Shear modulus and elastic constant C33, computed for crystals of three elements

Listed are 12 crystals of three elements. For each, shear modulus and elastic constant C33 were calculated with PET-OMAD-S, using UPET.

| crystal | shear modulus (GPa) | C33 (GPa) |
|---|---|---|
| HfVN2 (R-3m) | 140 | 364 |
| NaTaN2 (R-3m) | 93 | 190 |
| TiAlGa (I4_1md) | 66 | 188 |
| SrPd2P2 (I4/mmm) | 53 | 191 |
| SrAu2Si2 (I4/mmm) | 43 | 156 |
| MgHfAs2 (R-3m) | 41 | 121 |
| In6PN5 (P3m1) | 41 | 197 |
| TaWGe2 (R-3m) | 34 | 179 |
| AlGa2Sb3 (I-4m2) | 27 | 73 |
| Zn5Te2Se3 (R3m) | 24 | 101 |
| Hg5Te4Se (I4/mmm) | 17 | 92 |
| MgZnTe2 (R3m) | 15 | 72 |

The largest value of shear modulus belongs to HfVN2 (140 GPa), the smallest to MgZnTe2 (15 GPa). The data show a general tendency for elastic constant C33 to increase as shear modulus increases.

TiAlGa departs from the tendency relative to In6PN5: shear modulus 66 GPa against 41 GPa, elastic constant C33 188 GPa against 197 GPa. Its elastic constant C33 is thus lower although its shear modulus is higher. Crystals that contain nitrogen (3 entries) have a mean shear modulus of 91 GPa, the others one of 36 GPa.